Here you will find 7 crystals that contain indium together with their formation energy, band gap and mean nearest-neighbour distance. Every value comes from an r2SCAN calculation run in the unnamed code.

| crystal | formation energy (eV/atom) | band gap (eV) | mean nearest-neighbour distance (Å) |
|---|---|---|---|
| In2AsP (R-3m) | -0.127 | 0.000 | 2.78 |
| AlIn4Sb3P2 (R3m) | -0.251 | 0.000 | 2.63 |
| GaInSe3 (R-3) | -0.559 | 0.000 | 2.59 |
| AlGaIn2P4 (R3m) | -0.471 | 1.339 | 2.41 |
| Y7ScIn4N12 (I4/mmm) | -1.270 | 0.524 | 2.37 |
| Zn4GaInO7 (P6_3/mmc) | -1.764 | 1.538 | 1.97 |
| AlGa2InO6 (R3) | -2.283 | 3.435 | 1.93 |

Of the crystals in the table, 4 contain gallium. Their mean band gap is 1.578 eV, while the rest average 0.175 eV. Looking at mean nearest-neighbour distance and band gap side by side, most crystals with a larger mean nearest-neighbour distance show a smaller band gap. The trend does not hold for AlGaIn2P4 and Y7ScIn4N12. AlGaIn2P4 has a larger mean nearest-neighbour distance than Y7ScIn4N12 (2.41 Å and 2.37 Å). Its band gap of 1.339 eV is still larger than the 0.524 eV of Y7ScIn4N12.